The values in the table are the Young's modulus, longitudinal speed of sound and Debye temperature of 12 crystals of space group Pm, each calculated with PET-MAD-S 1.6 in UPET.

| crystal | Young's modulus (GPa) | longitudinal speed of sound (km/s) | elastic Debye temperature (K) |
|---|---|---|---|
| CsRb3Ba4I12 | 15.44 | 2.188 | 108.3 |
| CsSrBr2Cl | 21.87 | 2.902 | 152.5 |
| ZnCd2HgTe2Se2 | 42.57 | 3.259 | 171.8 |
| Cu3AgSb4S8 | 54.52 | 3.727 | 245.9 |
| In3B5As8 | 59.37 | 3.474 | 267.2 |
| Si8Ge6Sn3Pb3 | 79.86 | 4.397 | 274.1 |
| Si2Ge9C5 | 83.85 | 5.014 | 334.8 |
| Hf3Si3N8 | 91.96 | 5.732 | 318.7 |
| Zr3TiPt4Si4 | 216.09 | 5.190 | 372.3 |
| ZrTi3Si4 | 226.53 | 7.496 | 592.0 |
| Al2GaInN4 | 259.16 | 7.890 | 646.6 |
| NbMo3C2N2 | 448.73 | 7.944 | 693.8 |

Among these crystals, NbMo3C2N2 had the highest Young's modulus, at 448.73 GPa, and CsRb3Ba4I12 the lowest, at 15.44 GPa. Where the Debye temperature was higher, the Young's modulus was usually higher too.

One exception was Si2Ge9C5 compared with Hf3Si3N8. Its Debye temperature was higher, at 334.8 K versus 318.7 K, but its Young's modulus, at 83.85 GPa, was lower than the 91.96 GPa of Hf3Si3N8. Averaged over the 3 crystals that contain nitrogen, the Young's modulus came to 266.62 GPa. For the others it was 88.90 GPa.